What follows are 8 crystals of space group Cm with their Debye temperature and estimated Vickers hardness. Every value comes from our own SevenNet-0 calculations in SevenNet 0.13.0.

| crystal | elastic Debye temperature (K) | estimated Vickers hardness (GPa) |
|---|---|---|
| AlGaInAs3 | 251 | 3.5 |
| Al4BP5 | 492 | 5.6 |
| AlGaInP3 | 341 | 4.7 |
| Al5Ga3SbP7 | 369 | 4.7 |
| Al2In3AsP4 | 307 | 4.4 |
| Ga5Sb2AsP2 | 242 | 3.3 |
| AlGaInSb3 | 177 | 2.1 |
| AlGaInN3 | 546 | 12.3 |

The Debye temperature and the estimated Vickers hardness mostly rise together here, with a few crystals out of step. Each step down the group in AlGaInN3 12.3 GPa, AlGaInP3 4.7 GPa, AlGaInAs3 3.5 GPa, AlGaInSb3 2.1 GPa brings a lower value of the estimated Vickers hardness. The highest estimated Vickers hardness belongs to AlGaInN3, with 12.3 GPa, and the lowest estimated Vickers hardness to AlGaInSb3, with 2.1 GPa.